The table lists effective electron mass, density and minimum direct gap for 18 crystals that contain zirconium. All values were calculated at the PBEsol level with the unnamed code.

| crystal | structure | electron mass (mₑ) | density (g/cm³) | minimum direct gap (eV) |
|---|---|---|---|---|
| ZrHfPb2O6 | Amm2 | 0.336 | 9.0 | 2.82 |
| Ca2ZrHfO6 | P4/mmm | 0.502 | 5.4 | 3.67 |
| Mg2ZrHfO6 | Fm-3m | 0.236 | 5.1 | 0.80 |
| ZrHf3O8 | Amm2 | 0.850 | 9.5 | 4.45 |
| Zr3HfS8 | I-42m | 0.216 | 4.9 | 1.01 |
| Ba2CaZr3O9 | Cmmm | 0.496 | 5.7 | 3.42 |
| ZrHf2SnO8 | Pmm2 | 0.441 | 8.6 | 2.57 |
| LaZrNO2 | Pmma | 0.509 | 6.5 | 1.32 |
| ZrSi2SnO8 | P3m1 | 1.294 | 2.5 | 3.21 |
| MgZrO3 | P4mm | 0.439 | 3.9 | 2.58 |
| Mg2ZrHfO6 | P4/mmm | 0.236 | 5.1 | 1.06 |
| Y2Zr2O7 | Fd-3m | 0.704 | 5.5 | 2.77 |
| ZrHf3O8 | P-42m | 0.843 | 9.5 | 4.46 |
| Sr2ZrGeO6 | Amm2 | 0.352 | 5.7 | 2.72 |
| Ba3ZrTi2O9 | Amm2 | 0.645 | 6.2 | 2.24 |
| ZrGeO4 | P-4m2 | 0.259 | 6.0 | 1.11 |
| BaSrZrTiO6 | Pmm2 | 1.856 | 5.7 | 2.82 |
| ZrSO | P4/nmm | 0.403 | 5.7 | 0.59 |

Of all entries, ZrHf3O8 (P-42m) has the largest minimum direct gap, 4.46 eV. ZrSO has the smallest one, 0.59 eV. Where the effective electron mass is larger, the minimum direct gap is usually larger too. The tendency does not hold for LaZrNO2 compared with ZrHfPb2O6. LaZrNO2 has the larger effective electron mass, 0.509 mₑ against 0.336 mₑ. Its minimum direct gap of 1.32 eV is still smaller than the 2.82 eV of ZrHfPb2O6. Compare Ca2ZrHfO6 and LaZrNO2. The effective electron mass is almost equal (0.502 mₑ and 0.509 mₑ). The minimum direct gap is clearly different (3.67 eV and 1.32 eV). The 3 crystals that contain magnesium have a mean minimum direct gap of 1.48 eV. The others average 2.61 eV.